Crystals of space group R3m and their calculated mean nearest-neighbour distance, band gap and density

For 6 crystals of space group R3m, the mean nearest-neighbour distance, band gap and density given below were calculated at the HSE06+D3(BJ) level using the unnamed plane-wave code.

| crystal | mean nearest-neighbour distance (Å) | band gap (eV) | density (g/cm³) |
|---|---|---|---|
| CSO | 1.287 | 6.1 | 1.540 |
| NbO2 | 2.051 | 0.0 | 5.867 |
| SeCO | 1.334 | 5.1 | 2.544 |
| GaSe | 2.436 | 1.7 | 5.241 |
| TeCO | 1.407 | 3.6 | 3.249 |
| GaS | 2.316 | 2.2 | 4.061 |

In this table, density and band gap place the crystals in strictly opposite orders. Separating the table into the 3 crystals that contain carbon and the rest gives mean values of band gap of 4.9 eV and 1.3 eV, respectively.